This entry collects 16 crystals with the hcp structure. For each one I list the density, lattice parameter c and mean nearest-neighbour distance, calculated in VASP at the r2SCAN+rVV10 level.

| crystal | density (g/cm³) | c (Å) | mean nearest-neighbour distance (Å) |
|---|---|---|---|
| Mg | 1.8 | 5.134 | 3.153 |
| Be | 1.9 | 3.572 | 2.213 |
| Sc | 3.0 | 5.175 | 3.221 |
| Si | 3.4 | 4.596 | 2.617 |
| Y | 4.5 | 5.671 | 3.540 |
| Ti | 4.6 | 4.627 | 2.866 |
| Yb | 7.3 | 6.290 | 3.793 |
| Zn | 7.6 | 4.801 | 2.614 |
| Nb | 8.4 | 5.211 | 2.853 |
| Cd | 8.7 | 5.701 | 2.950 |
| Cu | 9.3 | 4.115 | 2.522 |
| Ni | 9.3 | 4.061 | 2.438 |
| Ru | 12.5 | 4.263 | 2.641 |
| Au | 18.8 | 4.850 | 2.878 |
| Pt | 21.1 | 4.746 | 2.732 |
| Ir | 22.3 | 4.433 | 2.719 |

The density runs from 1.8 g/cm³ for Mg up to 22.3 g/cm³ for Ir. The mean nearest-neighbour distance does not follow the density in any obvious way here.